## Crystals of space group P4mm, calculated volume per atom and density

The table below gives the volume per atom and density of 13 crystals of space group P4mm, which I calculated with PBEsol in the unnamed plane-wave code. I did not calculate the mean atomic mass. It follows from the chemical formula.

| crystal | volume per atom (Å³) | density (g/cm³) | mean atomic mass (u) |
|---|---|---|---|
| HfSi3CN3 | 9.378 | 7.0 | 39.6 |
| Cd2Co3Ni3N2 | 10.894 | 9.2 | 60.6 |
| Ta2CrRuN2 | 11.288 | 13.3 | 90.5 |
| Fe5Co2Ni2Pt | 11.459 | 10.3 | 71.0 |
| Nb2CrWN2 | 11.567 | 10.8 | 74.9 |
| SrTiO3 | 11.801 | 5.2 | 36.7 |
| Hf2CrWN2 | 12.281 | 14.0 | 103.5 |
| NaNbO3 | 12.379 | 4.4 | 32.8 |
| CaTi2SnO6 | 12.414 | 4.7 | 35.1 |
| ZrTiSn2O6 | 13.485 | 5.8 | 47.3 |
| Zr2Si2SeS | 17.338 | 5.6 | 58.3 |
| LaYPt4Ge4 | 18.614 | 11.6 | 129.9 |
| In2BiSb | 28.407 | 8.2 | 140.1 |

The volume per atom and the density do not follow each other in any clear way here. To get a density in g/cm³, I take the mean atomic mass in u, divide it by the volume per atom in Å³, and multiply by 1.6605. I find the largest value of volume per atom for In2BiSb, 28.407 Å³, and the smallest for HfSi3CN3, 9.378 Å³.

Calculations of this kind do not show whether all of these crystals can be made, and some of them exist only on paper.